**Computed band gap, ionisation energy and electron affinity for a set of films that contain cadmium**

The following table reports calculated band gap, ionisation energy and electron affinity for 8 films that contain cadmium, obtained with r2SCAN in the unnamed code. The structures entering the calculations were taken from an earlier relaxation with PBE.

| crystal | crystal structure | film | band gap (eV) | ionisation energy (eV) | electron affinity (eV) |
|---|---|---|---|---|---|
| ZrCdSeC(11-20) | P3m1 | 4.0 Å | 1.46 | 4.239 | 2.78 |
| CdAs(001) | Pbca | 4.1 Å | 1.28 | 4.738 | 3.46 |
| Mg2ZnCdO4(010) | Cm | 5.1 Å | 2.20 | 5.817 | 3.62 |
| CdPbTe2(10-10) | R-3m | 3.9 Å | 0.35 | 4.351 | 4.00 |
| Mg3Zn4Cd2O9(010) | – | 15 Å, Cd at the surface | 1.30 | 5.455 | 4.16 |
| CdHgTeSe(11-20) | P3m1 | 9.1 Å | 1.43 | 5.630 | 4.20 |
| ZnCdSe2(11-20) | R3m | 12.6 Å | 1.75 | 5.988 | 4.23 |
| MgZn3Cd2O6(10-10) | – | 10 Å, Cd at the surface | 1.49 | 5.957 | 4.47 |

The band gap ranges from 0.35 eV for CdPbTe2(10-10) to 2.20 eV for Mg2ZnCdO4(010). The ionisation energy and the band gap are positively correlated: where the ionisation energy is higher, the band gap is usually larger too.

Comparing CdAs(001) and ZrCdSeC(11-20) shows a deviation from this behaviour, since CdAs(001) combines a higher ionisation energy (4.738 eV against 4.239 eV) with a band gap that is smaller (1.28 eV against 1.46 eV). The mean band gap is 1.69 eV among the 4 crystals that contain zinc and 1.13 eV among the remaining ones.